Shear modulus and mean nearest-neighbour distance of crystals that contain oxygen

All shear modulus and mean nearest-neighbour distance values in the following table come from PBE calculations in ABINIT. The table covers 6 crystals that contain oxygen.

```
crystal,structure,shear modulus (GPa),mean nearest-neighbour distance (Å)
BaCaZr2O6,Fm-3m,88.40,2.27
BaSnO3,cubic perovskite,88.59,2.26
SnPbO3,cubic perovskite,79.13,2.23
SrSnO3,cubic perovskite,86.61,2.22
GeSnO3,cubic perovskite,71.74,2.20
Li6BrClO2,P4/mmm,36.89,2.12
```

As a rule, where the mean nearest-neighbour distance is larger, the shear modulus is higher too. There are exceptions, such as BaCaZr2O6 and BaSnO3: BaCaZr2O6 has the larger mean nearest-neighbour distance (2.27 Å against 2.26 Å), yet its shear modulus is lower (88.40 GPa against 88.59 GPa). No crystal in the table has a mean nearest-neighbour distance above that of BaCaZr2O6 (2.27 Å) or below that of Li6BrClO2 (2.12 Å).